Using PET-OMat-S in UPET 0.3.1, we calculated the Poisson's ratio, Young's modulus and density of 11 crystals of space group C2/m that contain nitrogen, and the results are collected in the table below.

| crystal | Poisson's ratio | Young's modulus (GPa) | density (g/cm³) |
|---|---|---|---|
| HfNb4N5 | 0.3099 | 307.0 | 9.159 |
| Sc5ZrN6 | 0.1912 | 378.4 | 4.767 |
| Ti6CN5 | 0.2439 | 414.0 | 5.258 |
| Hf2Ti5N7 | 0.2661 | 358.3 | 8.003 |
| Sc4Ga3N7 | 0.2467 | 283.3 | 5.319 |
| Hf5SnN6 | 0.3134 | 237.1 | 12.243 |
| YIn5N6 | 0.2745 | 223.2 | 7.741 |
| Sc2Al3InN6 | 0.1967 | 248.2 | 4.680 |
| Sc2Al3GaN6 | 0.2226 | 358.6 | 4.627 |
| ZrHf3Ti2N6 | 0.2598 | 356.8 | 10.018 |
| YSc2In2N5 | 0.2565 | 241.4 | 6.225 |

No crystal in the table has a density above that of Hf5SnN6, which comes to 12.243 g/cm³, and none falls below that of Sc2Al3GaN6, at 4.627 g/cm³. On the whole, crystals with a higher Poisson's ratio also have a higher density, though the rule is not strict. The trend is not without exceptions. The Poisson's ratio of YIn5N6 is higher than that of ZrHf3Ti2N6, 0.2745 compared with 0.2598, but the density of YIn5N6 is lower: 7.741 g/cm³ against 10.018 g/cm³. A further exception comes from Sc2Al3GaN6 and Sc5ZrN6. The Poisson's ratio of Sc2Al3GaN6 is higher, 0.2226 compared with 0.1912, but its density of 4.627 g/cm³ is lower than the 4.767 g/cm³ found for Sc5ZrN6.